### The net spin moment per atom and density of states near the Fermi level of films with (001) faces from calculations

We use GPAW 26.7.0 with PBE to calculate the net spin moment per atom and density of states near the Fermi level of 10 films with (001) faces. The table shows the results. Before these calculations, we relax the crystal structures with PBEsol.

```
crystal,crystal structure,film,net moment per atom (μB),DOS within 0.2 eV of the Fermi level (states/eV per atom)
Fe(001),bcc,11.2 Å,2.3,1.279
MnS(001),rock salt,14.9 Å,2.1,0.556
MnAu2(001),I4/mmm,17.2 Å,1.4,0.420
FeF2(001),rutile,4.2 Å,1.3,0.366
Mn3Te2Se4(001),–,"9 Å, Te at the surface",1.0,0.575
CoCu(001),Pmmn,5.0 Å,0.8,1.045
FeB(001),Cmcm,5.9 Å,0.7,0.776
Co2PtSi(001),–,"9 Å, Si at the surface",0.7,1.102
MnAl2FeSn2(001),P-4m2,6.0 Å,0.5,0.796
CoS2(001),Pa-3,10.8 Å,0.0,0.556
```

The density of states near the Fermi level does not follow the net spin moment per atom in any clear way here. The mean density of states near the Fermi level is 0.587 states/eV per atom for the 4 crystals that contain manganese, compared with 0.854 states/eV per atom for the rest of the table. Fe(001) has the highest density of states near the Fermi level in the table (1.279 states/eV per atom), and FeF2(001) has the lowest density of states near the Fermi level (0.366 states/eV per atom).